Listed below are 12 point defects in crystals that contain zirconium, each with its maximum gap near the Fermi level and change in volume per atom as calculated with r2SCAN in VASP 6.6.1.

```
crystal    crystal structure                      defect  max. gap near the Fermi level (eV)  change in volume (%)
Cs2ZrI6                Fm-3m  Sb-doped, cell of 36 atoms                                1.58                 0.344
ZrO2                P4_2/mnm                       25% F                                3.36                 4.983
BaZrO3      cubic perovskite                    12.5% Ta                                3.52                -0.945
ZrHfGe2O8               P422  Nb-doped, cell of 48 atoms                                2.51                -0.471
ZrHf3O8                 Amm2  Si-doped, cell of 24 atoms                                4.35                -2.556
NaLaZr2O6               Imm2  Br-doped, cell of 30 atoms                                3.97                 3.612
Zr3TiO8                I-42m  Cl-doped, cell of 24 atoms                                3.07                 7.148
ZrSiO4              I4_1/amd   W-doped, cell of 48 atoms                                2.80                -0.470
Zr3HfO8                 Amm2   Y-doped, cell of 24 atoms                                4.64                 2.101
Mg4ZrSnO8               P2/m                    12.5% Bi                                3.16                 6.602
ZrCrO3                  Pnma                     4.17% N                                0.35                -2.177
Zr2HfTiO8                I-4  Fe-doped, cell of 48 atoms                                1.41                -0.291
```

No clear connection between the change in volume per atom and the maximum gap near the Fermi level appears in these data. Of the crystals listed, Cl-doped Zr3TiO8 has the largest change in volume per atom, 7.148 %, and Si-doped ZrHf3O8 the smallest, -2.556 %.